Computed values of mean nearest-neighbour distance and surface energy for films with (10-10) faces that contain arsenic

The table lists the mean nearest-neighbour distance and surface energy of 7 films with (10-10) faces that contain arsenic, calculated with SevenNet-l3i5 in SevenNet.

```
crystal,crystal structure,film,mean nearest-neighbour distance (Å),surface energy (J/m²)
Ga5InAs6(10-10),P31m,6.1 Å,2.463,0.50
AlInAs2(10-10),P-3m1,13.3 Å,2.636,0.42
InAs(10-10),wurtzite,7.5 Å,2.630,0.41
In6SbAs3P2(10-10),P31m,6.4 Å,2.608,0.48
CoNiAs2(10-10),P-3m1,9.4 Å,2.354,0.87
AlAs(10-10),wurtzite,3.5 Å,2.421,0.51
GaAs(10-10),wurtzite,10.6 Å,2.443,0.47
```

With 0.87 J/m², CoNiAs2(10-10) has the highest surface energy of all, while the surface energy of InAs(10-10), 0.41 J/m², is the lowest in the table. The surface energy and the mean nearest-neighbour distance mostly move in opposite directions: crystals with a higher surface energy usually show a smaller mean nearest-neighbour distance. Compare Ga5InAs6(10-10) and GaAs(10-10): the first has the higher surface energy, 0.50 J/m² against 0.47 J/m², but its mean nearest-neighbour distance is larger, 2.463 Å against 2.443 Å. Among the crystals, 4 contain indium. Their surface energies average 0.45 J/m², those of the others 0.62 J/m².